## Computed volume per atom and density for a set of crystals that contain aluminium

Here we compare 10 crystals that contain aluminium in terms of their volume per atom and density. The values were computed with GAM, using VASP. It should be kept in mind that the mean atomic mass follows from the formula alone and is not a computed result.

```json
[
  {"crystal": "Al3Ni2Pt", "structure": "P4/mmm", "volume per atom (Å³)": 12.95, "mean atomic mass (u)": 66, "density (g/cm³)": 8.407},
  {"crystal": "AlAg", "structure": "CsCl type", "volume per atom (Å³)": 17.05, "mean atomic mass (u)": 67, "density (g/cm³)": 6.568},
  {"crystal": "Al8NiAg7", "structure": "Pm-3m", "volume per atom (Å³)": 16.30, "mean atomic mass (u)": 64, "density (g/cm³)": 6.556},
  {"crystal": "Al4Ni3Ag", "structure": "Im-3m", "volume per atom (Å³)": 13.22, "mean atomic mass (u)": 49, "density (g/cm³)": 6.154},
  {"crystal": "AlNi", "structure": "CsCl type", "volume per atom (Å³)": 12.03, "mean atomic mass (u)": 43, "density (g/cm³)": 5.912},
  {"crystal": "Sr2NbAlO6", "structure": "P4/mmm", "volume per atom (Å³)": 12.32, "mean atomic mass (u)": 39, "density (g/cm³)": 5.272},
  {"crystal": "TiAl3Ni2", "structure": "P4/mmm", "volume per atom (Å³)": 13.29, "mean atomic mass (u)": 41, "density (g/cm³)": 5.127},
  {"crystal": "Sc2Al3InN6", "structure": "P-3m1", "volume per atom (Å³)": 10.29, "mean atomic mass (u)": 31, "density (g/cm³)": 4.972},
  {"crystal": "AlFeO3", "structure": "R3c", "volume per atom (Å³)": 9.65, "mean atomic mass (u)": 26, "density (g/cm³)": 4.500},
  {"crystal": "Sc2Al4FeGe2", "structure": "I4/mmm", "volume per atom (Å³)": 16.85, "mean atomic mass (u)": 44, "density (g/cm³)": 4.368}
]
```

Of the crystals in the table, AlAg has the largest volume per atom, at 17.05 Å³, and AlFeO3 the smallest, at 9.65 Å³. Crystals with a higher mean atomic mass mostly show a larger volume per atom too, even if a few do not follow this pattern. One exception is Al3Ni2Pt: its mean atomic mass of 66 u is higher than that of Sc2Al4FeGe2 (44 u), but its volume per atom, 12.95 Å³, is smaller than the 16.85 Å³ of Sc2Al4FeGe2. If we separate out the 3 crystals that contain silver, their mean volume per atom comes to 15.52 Å³, while the rest average 12.48 Å³.